This page collects calculated lattice parameter a and band gap for 6 crystals with the zinc-blende structure that contain tellurium. The calculations used MS2 as implemented in GPAW. Only the mean atomic mass is not a calculated value. It is derived from the formula.

| crystal | mean atomic mass (u) | a (Å) | band gap (eV) |
|---|---|---|---|
| BeTe | 68.3 | 5.623 | 2.3 |
| PdTe | 117.0 | 5.935 | 0.0 |
| ZnTe | 96.5 | 6.064 | 1.6 |
| AgTe | 117.7 | 6.189 | 0.0 |
| CdTe | 120.0 | 6.491 | 1.0 |
| HgTe | 164.1 | 6.501 | 0.0 |

- Crystals with a higher mean atomic mass mostly have a larger lattice parameter a as well.
- PdTe goes against this tendency. Its mean atomic mass is higher than that of ZnTe (117.0 u against 96.5 u), yet its lattice parameter a is smaller (5.935 Å against 6.064 Å).
- The lattice parameter a increases step by step down the group: ZnTe 6.064 Å, CdTe 6.491 Å, HgTe 6.501 Å.
- At the two ends of the lattice parameter a range are HgTe, with 6.501 Å, and BeTe, with 5.623 Å.